# Worked example: band gaps for crystals that contain hydrogen

Below are 8 crystals that contain hydrogen. Their band gaps were computed at the r2SCAN+rVV10 level with VASP 6.6.1. The mean atomic mass is not a calculated result. It follows directly from the chemical formula.

```
crystal,structure,band gap (eV),mean atomic mass (u)
H4C,I-43m,8.4,3.21
H4C,I-42m,8.3,3.21
NaH,P6_3mc,4.1,12.00
NaH,zinc blende,4.0,12.00
NaH,P6_3/mmc,3.6,12.00
CsH,CsCl type,3.1,66.96
CaSiH6,R-3,2.2,9.28
BaTeH6,R-3,0.3,33.87
```

A tendency appears when we sort by the mean atomic mass. As the mean atomic mass becomes higher, the band gap mostly becomes smaller. NaH (P6_3mc) and CaSiH6 run against this tendency. Although NaH (P6_3mc) has the higher mean atomic mass (12.00 u, compared with 9.28 u for CaSiH6), its band gap of 4.1 eV is larger than the 2.2 eV of CaSiH6. Look at the column for the band gap. Its largest entry, 8.4 eV, is that of H4C (I-43m). Its smallest entry, 0.3 eV, is that of BaTeH6.